### Films that contain selenium compared by band gap, mean nearest-neighbour distance, electron affinity and surface energy

The table below gives the calculated band gap, mean nearest-neighbour distance, electron affinity and surface energy of 10 films that contain selenium, obtained with r2SCAN in VASP.

```
crystal            crystal structure    film  band gap (eV)  mean nearest-neighbour distance (Å)  electron affinity (eV)  surface energy (J/m²)
Na4SeS(101)                   P4/mmm   7.7 Å            2.8                               2.8172                     1.4                   0.28
Cd5SeS4(100)                    Imm2   4.2 Å            2.4                               2.4782                     3.7                   0.37
ZnSe(10-10)                 wurtzite  10.5 Å            2.2                               2.3977                     3.7                   0.38
Cd5Se2S3(010)                     Cm   8.4 Å            2.0                               2.5180                     4.2                   0.40
MgPbTeSe(11-20)                  R3m   8.5 Å            1.9                               2.6918                     3.4                   0.29
CdPbSeS(10-10)                P6_3mc   3.6 Å            1.7                               2.6096                     3.6                   0.29
CdSe(110)                zinc blende  11.0 Å            1.6                               2.6171                     4.3                   0.37
Ge2TeSe(010)                      Cm   6.1 Å            0.9                               2.5382                     4.3                   0.36
Ge2SnTe2Se(11-20)               P3m1   6.3 Å            0.8                               2.6419                     4.3                   0.36
PtSnSe(001)                    P2_13   9.5 Å            0.6                               2.5034                     4.6                   0.88
```

- On the whole, the surface energy is lower where the mean nearest-neighbour distance is larger.
- One exception is Cd5Se2S3(010), whose mean nearest-neighbour distance of 2.5180 Å is larger than the 2.4782 Å of Cd5SeS4(100), whilst its surface energy, 0.40 J/m², is higher than 0.37 J/m².
- CdSe(110) and Ge2TeSe(010) are a further exception: CdSe(110) has the larger mean nearest-neighbour distance (2.6171 Å against 2.5382 Å), yet its surface energy is higher (0.37 J/m² against 0.36 J/m²).
- The mean nearest-neighbour distance hardly separates Cd5Se2S3(010) (2.5180 Å) from PtSnSe(001) (2.5034 Å), yet their surface energies are 0.40 J/m² and 0.88 J/m².